Calculations with WC in GPAW gave the band gaps of the 14 crystals that contain potassium listed here. Structural relaxation had been carried out earlier with a different method, r2SCAN. Unlike the other columns, the mean atomic mass was derived from the formula rather than calculated.

| crystal | band gap (eV) | mean atomic mass (u) |
|---|---|---|
| KCSN (Pbcm) | 4.0 | 24.29 |
| KScSn2O6 (Amm2) | 1.3 | 41.75 |
| K2SnCl6 (Fm-3m) | 2.4 | 45.51 |
| KTeCN (Pbcm) | 2.8 | 48.18 |
| KLaZrSnO6 (I-4) | 3.8 | 48.39 |
| KAg2BN2 (I4/mmm) | 0.0 | 48.94 |
| KTaO3 (cubic perovskite) | 2.1 | 53.61 |
| K6Au2Si5Ge3 (Pm) | 0.8 | 61.68 |
| K2SnPbCl6 (P4/mmm) | 1.1 | 61.68 |
| KLaHf2O6 (Amm2) | 3.5 | 63.10 |
| K2WBr3Cl3 (Fmm2) | 0.0 | 67.57 |
| K3AuGe4 (Pmmn) | 0.8 | 75.60 |
| KGa2AuTe4 (I-4) | 0.0 | 110.74 |
| KPb2 (cubic Laves) | 0.0 | 151.17 |

A higher mean atomic mass mostly went together with a smaller band gap. The tendency did not hold for KLaHf2O6 and KScSn2O6. With a higher mean atomic mass (63.10 u against 41.75 u), KLaHf2O6 nevertheless had the larger band gap of the two (3.5 eV against 1.3 eV).

For the 4 crystals that contain oxygen, the mean band gap came to 2.7 eV. The remaining crystals averaged 1.2 eV. The mean atomic mass was almost equal for KLaZrSnO6 (48.39 u) and KAg2BN2 (48.94 u), whereas the band gap was distinctly different (3.8 eV and 0.0 eV).